### Crystals with the antifluorite structure compared by density and volume per atom

For 15 crystals with the antifluorite structure, the table gives density and volume per atom. The values come from PBE calculations that I run in the unnamed code. No calculation goes into the mean atomic mass. The formula fixes it.

```
crystal  density (g/cm³)  volume per atom (Å³)  mean atomic mass (u)
Ni2Ir              11.50                  14.9                 103.2
B2Te                5.09                  16.2                  49.7
Mn2Zn               5.81                  16.7                  58.4
Pd2Ge               9.35                  16.9                  95.2
Pt2Ge              15.07                  17.0                 154.3
W2Se               14.00                  17.7                 148.9
Si2As               3.68                  19.7                  43.7
Sn2F                6.05                  23.5                  85.5
Zr2Ta               8.38                  24.0                 121.1
Y2As                5.30                  26.4                  84.2
Sc2Cd               4.19                  26.7                  67.4
Ca2Se               3.02                  29.1                  53.0
Pb2P                8.18                  30.1                 148.5
Na2Zr               2.11                  35.9                  45.7
Cs2Ba               1.81                 123.2                 134.4
```

The density ranges from 1.81 g/cm³ for Cs2Ba up to 15.07 g/cm³ for Pt2Ge. On the whole, the mean atomic mass rises with the density: where the density is higher, the mean atomic mass tends to be higher too. Against this tendency, Mn2Zn has a higher density than Cs2Ba (5.81 g/cm³ against 1.81 g/cm³) and yet a lower mean atomic mass (58.4 u against 134.4 u). The atoms of Cs2Ba are heavier, yet it is less dense than Mn2Zn. The reason is that they take up more room, 123.2 Å³ per atom against 16.7 Å³, and density is the mean atomic mass divided by the volume per atom.